**Crystals of space group I4mm: density, formation energy and maximum zone-centre phonon frequency without LO shift**

For 10 crystals of space group I4mm, the table gives the density, formation energy and maximum zone-centre phonon frequency without LO shift as calculated with SevenNet-l3i5 in SevenNet 0.13.0.

```
crystal         density (g/cm³)  formation energy (eV/atom)  max. phonon at Γ, no LO shift (cm⁻¹)
KScIrO4                     6.2                     −1.5984                                682.05
WSiGe                      10.9                     −0.1470                                411.11
AlCuPtRu2                  12.0                     −0.2938                                362.57
Sr3ZrRuO7                   5.4                     −2.5146                                656.84
Al4CoNiRh2                  7.0                     −0.8779                                358.72
TaNb3Zn2Ge4Sb2              8.4                     −0.1111                                296.20
YSc4Al2N7                   4.4                     −1.5545                                780.21
Fe4Ni3                      8.3                     −0.0307                                333.78
LaScZnO4                    5.8                     −2.5559                                664.19
TaNb3Ge4Sb2As2              8.6                     −0.3462                                299.05
```

Crystals with a higher maximum zone-centre phonon frequency without LO shift mostly have a lower formation energy. Compare WSiGe with Al4CoNiRh2: the maximum zone-centre phonon frequency without LO shift is 411.11 cm⁻¹ and 358.72 cm⁻¹, so WSiGe has the higher maximum zone-centre phonon frequency without LO shift. The formation energy of WSiGe (−0.1470 eV/atom) is nevertheless higher than that of Al4CoNiRh2 (−0.8779 eV/atom). Mean maximum zone-centre phonon frequency without LO shift: 708.82 cm⁻¹ for the 3 crystals that contain scandium, 388.32 cm⁻¹ for the rest. The maximum zone-centre phonon frequency without LO shift ranges from 296.20 cm⁻¹ for TaNb3Zn2Ge4Sb2 to 780.21 cm⁻¹ for YSc4Al2N7.